# Calculated band gap and electron affinity of films with (10-10) faces

The table below lists the band gap and electron affinity of 6 films with (10-10) faces, which I calculated with HSE06@PBE in GPAW. The crystal structures had been relaxed with PBEsol before these calculations.

```
crystal,crystal structure,film,band gap (eV),electron affinity (eV)
Li2HCl(10-10),R-3m,4.8 Å,4.50,1.940
SiGe(10-10),wurtzite,"13.6 Å, H-capped",1.34,3.346
AlN(10-10),wurtzite,5.4 Å,3.80,2.799
ZnTe(10-10),wurtzite,7.4 Å,2.62,3.041
SiC(10-10),wurtzite,"5.3 Å, H-capped",4.44,1.240
ZnSe(10-10),wurtzite,6.9 Å,2.86,3.477
```

Crystals with a larger electron affinity tend to have a smaller band gap, although the trend is not without exceptions. This does not hold for Li2HCl(10-10) and SiC(10-10). Although the electron affinity of Li2HCl(10-10) is larger (1.940 eV compared with 1.240 eV), its band gap of 4.50 eV is larger than the 4.44 eV of SiC(10-10).